# Crystals that contain cadmium: effective hole mass, density and effective electron mass

So what we're looking at is effective hole mass, density and effective electron mass for 7 crystals that contain cadmium, all calculated with HISS in the unnamed code.

```
crystal	structure	hole mass (mₑ)	density (g/cm³)	electron mass (mₑ)
Cd2Ge2AsP3	C2	0.21	4.91	0.110
Be4CdTe5	I-4m2	0.34	5.34	0.370
Cd2Ge2As3P	C2	0.15	5.39	0.072
ZnCd3Te4	P3m1	0.29	5.71	0.122
CdCuAgGeTe4	I-4	0.21	5.97	0.098
Al2GaCd3Bi3Te3	Cm	0.07	6.18	0.032
HfCdN2	P3m1	0.44	9.84	0.293
```

Knowing the density of a crystal in this table doesn't really tell you much about its effective electron mass.